This table contains 6 crystals that contain caesium. Their formation energy and band gap were not taken from experiment but calculated with SCAN in GPAW. The column for the mean atomic mass is derived from the chemical formula of each crystal.

| crystal | formation energy (eV/atom) | band gap (eV) | mean atomic mass (u) |
|---|---|---|---|
| CsPbBr3 (cubic perovskite) | -1.5456 | 1.868 | 116 |
| CsPbCl3 (cubic perovskite) | -1.7378 | 2.264 | 89 |
| CsPbI3 (cubic perovskite) | -1.2599 | 1.512 | 144 |
| CsKPdF6 (F-43m) | -2.3136 | 2.889 | 44 |
| CsScCl3 (cubic perovskite) | -2.2652 | 0.000 | 57 |
| CsScBr3 (cubic perovskite) | -1.9619 | 0.000 | 84 |

Of all entries, CsPbI3 has the highest formation energy, at -1.2599 eV/atom, and CsKPdF6 the lowest, at -2.3136 eV/atom. Without a single exception, the ranking by formation energy matches the ranking by mean atomic mass. The 3 crystals that contain lead have a mean formation energy of -1.5144 eV/atom, the remaining ones a mean of -2.1802 eV/atom.